The table below lists the Grüneisen parameter, shear modulus, entropy at 298 K and density of 12 crystals that contain titanium, all calculated with PET-OMAD-S in UPET 0.3.1.

```
crystal      structure  Grüneisen parameter at 300 K  shear modulus (GPa)  entropy at 298 K (J/(K·mol of atoms))  density (g/cm³)
Hf3TiNi4Sn4      P-43m                          1.53                   69                                   32.8            9.927
Lu3TiH8          Pm-3m                          1.90                   67                                   13.1            8.742
Zr3TiNi4Sn4      P-43m                          1.60                   70                                   31.2            7.829
Ti4BeRu3         Im-3m                          1.73                   85                                   25.9            7.549
ZrTi3Ni4Sn4      P-43m                          1.60                   69                                   29.9            7.542
Ti2Sn         P6_3/mmc                          2.07                   54                                   31.5            6.716
Ti3InN4          Pm-3m                          1.22                  137                                   17.9            6.402
TiNiRuSi2        I-4m2                          1.86                   61                                   26.0            6.391
TiAs         NiAs type                          1.80                   55                                   28.8            5.980
Ti2CN           P4/mmm                          1.77                  177                                   13.2            5.293
MgTi3B8         P6/mmm                          1.44                  219                                    9.8            4.103
MgTiB4            Pmmm                          1.10                  184                                   10.4            3.609
```

The shear modulus and the Grüneisen parameter tend to move in opposite directions: where the shear modulus is higher, the Grüneisen parameter is usually smaller. A case that runs against it is Ti2CN, whose shear modulus of 177 GPa exceeds the 69 GPa of Hf3TiNi4Sn4, while its Grüneisen parameter of 1.77 is larger than the value for Hf3TiNi4Sn4, 1.53.

Of all the crystals in the table, MgTi3B8 has the highest shear modulus, 219 GPa, and Ti2Sn the lowest, 54 GPa. The 4 crystals that contain tin have a mean shear modulus of 66 GPa, while the others average 123 GPa.